This page collects the calculated transverse speed of sound and bulk modulus of 9 crystals that contain sodium, obtained with MACE-MPA-0 in MACE. Calculations like these leave open whether all the crystals can be made. Some of them exist only on paper.

| crystal | transverse speed of sound (km/s) | bulk modulus (GPa) |
|---|---|---|
| NaLaSn2O6 (Pmm2) | 3.44 | 144.86 |
| Na2LaLuO4 (I-4m2) | 2.77 | 93.00 |
| Na4SiGeO6 (Cm) | 3.27 | 58.48 |
| NaHfCu3Se4 (P-43m) | 1.52 | 41.92 |
| NaLiAg8Cl10 (P-1) | 1.12 | 35.84 |
| NaAgGeS3 (P2_1) | 1.70 | 34.88 |
| NaGa2AgTe4 (I-4) | 1.38 | 28.31 |
| Na6SbPS8 (P-4) | 1.39 | 22.10 |
| Na3LiI4 (P-43m) | 0.95 | 12.95 |

The transverse speed of sound ranges from 0.95 km/s for Na3LiI4 to 3.44 km/s for NaLaSn2O6. Transverse speed of sound and bulk modulus mostly rise together: a higher transverse speed of sound usually means a higher bulk modulus. One exception is Na6SbPS8 compared with NaLiAg8Cl10: a higher transverse speed of sound (1.39 km/s against 1.12 km/s), but a lower bulk modulus (22.10 GPa against 35.84 GPa).